### Table of substitution energy and change in volume per atom for point defects in crystals that contain aluminium

This table lists the substitution energy and change in volume per atom of 11 point defects in crystals that contain aluminium, calculated with r2SCAN in the unnamed plane-wave code.

<table>
<tr><th>crystal</th><th>crystal structure</th><th>defect</th><th>substitution energy (eV)</th><th>change in volume (%)</th></tr>
<tr><td>YScAlInO6</td><td>R3</td><td>Sn-doped, cell of 40 atoms</td><td>5.817</td><td>3.0</td></tr>
<tr><td>Al3InN4</td><td>P3m1</td><td>Zn-doped, cell of 32 atoms</td><td>4.456</td><td>0.9</td></tr>
<tr><td>AlIn3N4</td><td>Pm</td><td>Ge-doped, cell of 32 atoms</td><td>3.071</td><td>1.0</td></tr>
<tr><td>AlGa2N3</td><td>R3</td><td>Ge-doped, cell of 48 atoms</td><td>3.067</td><td>0.8</td></tr>
<tr><td>Al3CuP2Se2</td><td>P-4m2</td><td>Sn-doped, cell of 32 atoms</td><td>3.016</td><td>2.5</td></tr>
<tr><td>AlIn5As6</td><td>Cm</td><td>Si-doped, cell of 24 atoms</td><td>1.871</td><td>−0.1</td></tr>
<tr><td>Al5Mo</td><td>P6_322</td><td>Mn-doped, cell of 36 atoms</td><td>1.332</td><td>−1.1</td></tr>
<tr><td>AlGa2SbAs2</td><td>P3m1</td><td>Cd-doped, cell of 24 atoms</td><td>0.930</td><td>1.3</td></tr>
<tr><td>Sc9Al3O2</td><td>P-3m1</td><td>Zn-doped, cell of 28 atoms</td><td>0.361</td><td>−0.4</td></tr>
<tr><td>AlIn3BiAs3</td><td>Amm2</td><td>Si-doped, cell of 32 atoms</td><td>0.210</td><td>−2.4</td></tr>
<tr><td>YAl2</td><td>cubic Laves</td><td>Lu-doped, cell of 24 atoms</td><td>0.168</td><td>−0.7</td></tr>
</table>

There is a general tendency here: the change in volume per atom is mostly larger where the substitution energy is higher. Zn-doped Al3InN4 and Sn-doped Al3CuP2Se2 go against the trend. With 4.456 eV against 3.016 eV, Zn-doped Al3InN4 has the higher substitution energy, yet its change in volume per atom of 0.9 % is smaller than the 2.5 % of Sn-doped Al3CuP2Se2.

For the 3 crystals that contain nitrogen, the mean substitution energy comes to 3.531 eV. The remaining crystals average 1.713 eV. Sn-doped YScAlInO6 comes out on top for substitution energy with 5.817 eV, while Lu-doped YAl2 sits at the bottom with 0.168 eV. These are neutral defects, with energies given for exchange of atoms with the pure elements.